Computed values of mean nearest-neighbour distance and Fermi velocity for crystals of three elements

The table below lists the mean nearest-neighbour distance and Fermi velocity of 6 crystals of three elements, calculated with PBEsol in VASP. The mean atomic mass is derived from the formula alone and does not come from the calculations.

```json
[
  {"crystal": "BSi2N", "structure": "Pmm2", "mean atomic mass (u)": 20.25, "mean nearest-neighbour distance (Å)": 1.7835, "mean Fermi velocity (×10⁵ m/s)": 8.2},
  {"crystal": "NbVC2", "structure": "R-3m", "mean atomic mass (u)": 41.97, "mean nearest-neighbour distance (Å)": 2.1410, "mean Fermi velocity (×10⁵ m/s)": 4.9},
  {"crystal": "Mn2TeS", "structure": "R-3m", "mean atomic mass (u)": 67.38, "mean nearest-neighbour distance (Å)": 2.5298, "mean Fermi velocity (×10⁵ m/s)": 2.2},
  {"crystal": "LiRh2Sn", "structure": "Heusler", "mean atomic mass (u)": 82.87, "mean nearest-neighbour distance (Å)": 2.6486, "mean Fermi velocity (×10⁵ m/s)": 7.3},
  {"crystal": "MgAlAg2", "structure": "Heusler", "mean atomic mass (u)": 66.76, "mean nearest-neighbour distance (Å)": 2.7813, "mean Fermi velocity (×10⁵ m/s)": 13.0},
  {"crystal": "ScNbGa2", "structure": "Pmm2", "mean atomic mass (u)": 69.33, "mean nearest-neighbour distance (Å)": 2.8117, "mean Fermi velocity (×10⁵ m/s)": 3.0}
]
```

A higher mean atomic mass generally goes together with a larger mean nearest-neighbour distance in this table. Mn2TeS and MgAlAg2 run against this tendency. Mn2TeS has the higher mean atomic mass of the two (67.38 u against 66.76 u), yet its mean nearest-neighbour distance is smaller (2.5298 Å against 2.7813 Å). The mean nearest-neighbour distance ranges from 1.7835 Å for BSi2N to 2.8117 Å for ScNbGa2.